Volume per atom, formation energy and density in a set of crystals of four elements

We calculated the volume per atom, formation energy and density of 10 crystals of four elements with PET-MAD-S 1.6 in UPET, and the table collects the results. The mean atomic mass needs no calculation beyond the formula itself.

| crystal | structure | mean atomic mass (u) | volume per atom (Å³) | formation energy (eV/atom) | density (g/cm³) |
|---|---|---|---|---|---|
| Li3AgAuF5 | Imm2 | 42 | 10.660 | −2.2179 | 6.553 |
| Na2YAuCl6 | Fm-3m | 54 | 29.781 | −1.6917 | 3.036 |
| Mg4PTe2Br | Pmm2 | 58 | 30.777 | −1.0218 | 3.124 |
| HfNbMo2N4 | P2/m | 65 | 10.685 | −0.9639 | 10.089 |
| Mg2Zn2Te3S | Pmm2 | 74 | 28.266 | −0.9197 | 4.364 |
| InCuNF | P3m1 | 53 | 15.236 | −0.6088 | 5.759 |
| InGeBiSe4 | I-4m2 | 102 | 26.558 | −0.3115 | 6.362 |
| NbW3Si6Ge2 | Cm | 80 | 14.032 | −0.2347 | 9.449 |
| Hg8Te4Se3S | C2/m | 149 | 25.799 | −0.0682 | 9.591 |
| Si8Ge6Sn3Pb3 | Pm | 82 | 26.109 | 0.2099 | 5.210 |

The formation energy ranges from −2.2179 eV/atom for Li3AgAuF5 to 0.2099 eV/atom for Si8Ge6Sn3Pb3. Comparing any two crystals, the one with the higher mean atomic mass usually has the higher formation energy too. The tendency does not hold for Mg4PTe2Br and InCuNF. Although Mg4PTe2Br has the higher mean atomic mass, 58 u compared with 53 u, its formation energy of −1.0218 eV/atom is lower than the −0.6088 eV/atom of InCuNF. The 3 crystals that contain germanium have a mean formation energy of −0.1121 eV/atom, the others one of −1.0703 eV/atom.